The following table summarises the density of states near the Fermi level and substitution energy of 13 point defects in crystals that contain silicon, each calculated with PBEsol as implemented in GPAW.

| crystal | crystal structure | defect | DOS within 0.4 eV of the Fermi level (states/eV per atom) | substitution energy (eV) |
|---|---|---|---|---|
| Ni2Si | Pnma | Al-doped, cell of 24 atoms | 0.422 | 0.723 |
| Zr2Si | I4/mcm | Zn-doped, cell of 24 atoms | 0.678 | 2.089 |
| W2Si3Ge | Cmmm | Mo-doped, cell of 24 atoms | 0.165 | -0.477 |
| ZnSiBiAs | R3m | S-doped, cell of 28 atoms | 0.134 | -0.386 |
| Si3Ge3Sn2 | Cm | Ga-doped, cell of 32 atoms | 0.118 | -0.045 |
| TaSiC2 | P3m1 | Ga-doped, cell of 36 atoms | 0.404 | 0.863 |
| LaCeFe2Si2 | P4mm | Ba-doped, cell of 24 atoms | 1.389 | 1.401 |
| Si3Ge2C | P3m1 | B-doped, cell of 24 atoms | 0.144 | -0.176 |
| Si4GeC3 | P-43m | P-doped, cell of 32 atoms | 0.053 | -2.606 |
| W3Si5Ge | Cm | Ga-doped, cell of 27 atoms | 0.183 | 0.581 |
| CoCuSi4 | R-3m | Fe-doped, cell of 24 atoms | 0.291 | 0.073 |
| SiGe6C | P3m1 | Ga-doped, cell of 32 atoms | 0.131 | 0.183 |
| LaMg4Si3 | P4/mmm | Bi-doped, cell of 32 atoms | 0.334 | 0.409 |

Looking down the table, one sees that the substitution energy mostly follows the density of states near the Fermi level: crystals with a higher density of states near the Fermi level usually have a higher substitution energy. A comparison of Mo-doped W2Si3Ge with Ga-doped Si3Ge3Sn2 runs against this tendency: Mo-doped W2Si3Ge has a higher density of states near the Fermi level (0.165 states/eV per atom against 0.118 states/eV per atom), and yet its substitution energy, -0.477 eV, is lower than the -0.045 eV of Ga-doped Si3Ge3Sn2. The density of states near the Fermi level is highest for Ba-doped LaCeFe2Si2 (1.389 states/eV per atom) and lowest for P-doped Si4GeC3 (0.053 states/eV per atom).

The energies listed are for neutral defects, where atoms are exchanged with the pure elements.